The following table gathers 17 point defects in crystals that contain lutetium, together with their distance to the site's neighbours and change in volume per atom as calculated at the PET-OMat-S level in UPET 0.3.1.

```
crystal,crystal structure,defect,mean distance to neighbours (Å),change in volume (%)
LuAsO4,I4_1/amd,"Mo-doped, cell of 48 atoms",1.7721,0.806
LuNbSi2O8,I-4m2,"Fe-doped, cell of 36 atoms",1.8200,2.378
LuSc2F9,Cmmm,"Al-doped, cell of 24 atoms",1.8644,-4.751
LuAl3O6,R3,"Hg-doped, cell of 40 atoms",2.3713,2.322
Lu2CdS4,spinel,"Ti-doped, cell of 28 atoms",2.5278,-2.074
LuYO3,P-3m1,"Sr-doped, cell of 30 atoms",2.5528,3.236
KLuS2,C2/m,"25% Hf, −1.5% biaxial strain in the (10-10) plane",2.6099,-1.931
LaLuO3,Pnma,4.17% Cl,2.6888,3.030
LuAl7Au3,R-3c,"Cd-doped, cell of 44 atoms",2.6980,0.882
LuTlSe2,R-3m,7.14% P,2.7534,-0.631
LuIr,CsCl type,12.5% Sc,2.8606,-1.270
LuNi2,cubic Laves,12.5% Sc,2.9271,-0.804
LuYBiAs,R3m,14.3% S,2.9577,-2.538
LuInAu2,Heusler,"Pd-doped, cell of 32 atoms",2.9649,-0.449
LuAl3,P6_3/mmc,"Cd-doped, cell of 24 atoms",3.0172,1.311
LuBi,rock salt,25% Si,3.0606,-5.790
Lu4P2S3,P-6m2,"Si-doped, cell of 27 atoms",3.0990,0.961
```

The distance to the site's neighbours is largest for Si-doped Lu4P2S3, at 3.0990 Å, and smallest for Mo-doped LuAsO4, at 1.7721 Å. The change in volume per atom and the distance to the site's neighbours do not appear to be related in any clear way for these crystals. For the 5 crystals in the table that contain oxygen, the distance to the site's neighbours averages 2.2410 Å. The other crystals have a mean distance to the site's neighbours of 2.7784 Å.